## Surface energy and electron affinity of films with (110) faces that contain nitrogen

The table lists the surface energy and electron affinity of 16 films with (110) faces that contain nitrogen, as calculated with PBEsol in Quantum ESPRESSO 7.5.

| crystal | crystal structure | film | surface energy (J/m²) | electron affinity (eV) |
|---|---|---|---|---|
| Sc4GaN5(110) | C2/m | 8.9 Å | 2.69 | 2.72 |
| Sc2GaInN4(110) | P4/mmm | 11.2 Å | 1.01 | 3.99 |
| YSc2N3(110) | I4/mmm | 4.6 Å | 1.12 | 2.68 |
| Sc3Al2N5(110) | I4/mmm | 6.5 Å | 1.18 | 2.71 |
| MgSiN2(110) | I-42d | 11.4 Å | 2.20 | 2.66 |
| Sc4AlN5(110) | I4/mmm | 6.6 Å | 1.25 | 3.17 |
| LiZnN(110) | half-Heusler | 8.6 Å | 1.17 | 3.23 |
| Mg3BN3(110) | P4/mmm | 8.7 Å | 0.80 | 3.31 |
| NbN(110) | I4_1md | 6.1 Å | 3.10 | 2.87 |
| NaSi2N3(110) | Cmc2_1 | 14.3 Å | 1.52 | 1.30 |
| BaLi4N2(110) | I4_1/amd | 6.8 Å | 1.10 | 1.85 |
| SiN2(110) | Pa-3 | 9.4 Å | 4.66 | 5.03 |
| TaNO(110) | P2_1/c | 3.5 Å | 1.46 | 4.04 |
| Sc3InN4(110) | P4/mmm | 9.0 Å | 1.17 | 2.95 |
| Sc4InN5(110) | I4/mmm | 4.5 Å | 1.20 | 2.66 |
| YSc4N5(110) | I4/m | 15.3 Å | 1.97 | 3.65 |

The largest electron affinity in the table is found for SiN2(110) (5.03 eV), the smallest for NaSi2N3(110) (1.30 eV). No systematic connection is found between the electron affinity and the surface energy of the crystals listed. A close match in the electron affinity is found between Sc4GaN5(110) and YSc2N3(110) (2.72 eV and 2.68 eV). Their surface energies, 2.69 J/m² and 1.12 J/m², are clearly apart.